For 11 hydrogen interstitials I calculated the maximum shift of a host atom, maximum atomic spin moment and defect formation energy with PBEsol, using the unnamed code, and the following table sets out the results.

```
crystal    crystal structure                                                                     defect  max. shift of a host atom (Å)  max. spin moment of an atom (μB)  defect formation energy (eV)
Ba2FeBiO6              Fm-3m                                           H interstitial, cell of 31 atoms                           0.40                             2.225                         −0.47
NbAlCo2              Heusler                                           H interstitial, cell of 33 atoms                           0.15                             1.018                          0.36
Co9Ge4B2               I-42m                                           H interstitial, cell of 31 atoms                           0.15                             0.383                         −0.02
Ti3VO8                  Cmmm                                           H interstitial, cell of 25 atoms                           0.26                             0.910                         −0.30
ScAlO3                   R3c                                           H interstitial, cell of 71 atoms                           0.16                             0.065                          3.13
GaAlN2                    Cm  H interstitial, −1% biaxial strain in the (11-20) plane, cell of 33 atoms                           0.52                             0.083                          3.16
Fe2B                  I4/mcm                                           H interstitial, cell of 25 atoms                           0.08                             1.710                          0.55
AlN                 wurtzite                                           H interstitial, cell of 49 atoms                           0.04                             0.416                          2.67
KMgP                    Cmme  H interstitial, −4.5% biaxial strain in the (110) plane, cell of 25 atoms                           0.11                             0.139                          1.47
CaMo2PbO8                I-4                                           H interstitial, cell of 25 atoms                           0.53                             0.366                          0.98
Co2NiPt                 Pmmm                                           H interstitial, cell of 33 atoms                           0.06                             1.785                          0.26
```

- The maximum atomic spin moment ranges from 0.065 μB for the H interstitial in ScAlO3 up to 2.225 μB for the H interstitial in Ba2FeBiO6.
- Where the defect formation energy is higher, the maximum atomic spin moment is mostly smaller.
- I would point to the H interstitial in Fe2B and the H interstitial in Co9Ge4B2 as a case that goes against this. Although the H interstitial in Fe2B has the higher defect formation energy (0.55 eV, compared with −0.02 eV), its maximum atomic spin moment (1.710 μB) is larger than that of the H interstitial in Co9Ge4B2 (0.383 μB).
- Here is another case that does not fit. Compared with the H interstitial in CaMo2PbO8, the H interstitial in AlN has the higher defect formation energy, 2.67 eV against 0.98 eV, and still its maximum atomic spin moment is larger: 0.416 μB as opposed to 0.366 μB.
- Splitting the table into the 4 crystals that contain aluminium and the rest, I find mean values of maximum atomic spin moment of 0.396 μB and 1.074 μB.

The defects are neutral, and their energies are for atoms exchanged with the pure elements.